Table of band gap, lattice parameter c and density for crystals of space group I-42d that contain tellurium

Calculations with LDA in Quantum ESPRESSO 7.5 gave the band gap, lattice parameter c and density shown here for 6 crystals of space group I-42d that contain tellurium.

```
crystal,band gap (eV),c (Å),density (g/cm³)
GaAgTe2,0.26,12.04,6.2
AlAgTe2,1.08,12.03,5.6
LiInTe2,1.47,12.47,5.1
Be2TeSe,1.97,10.64,4.9
LiGaTe2,1.56,11.70,4.9
Mg2TeSe,2.28,12.20,3.7
```

The largest band gap in the table belongs to Mg2TeSe (2.28 eV), the smallest band gap to GaAgTe2 (0.26 eV). A higher density mostly goes with a smaller band gap in this set. As a rule, LDA gives band gaps smaller than those measured.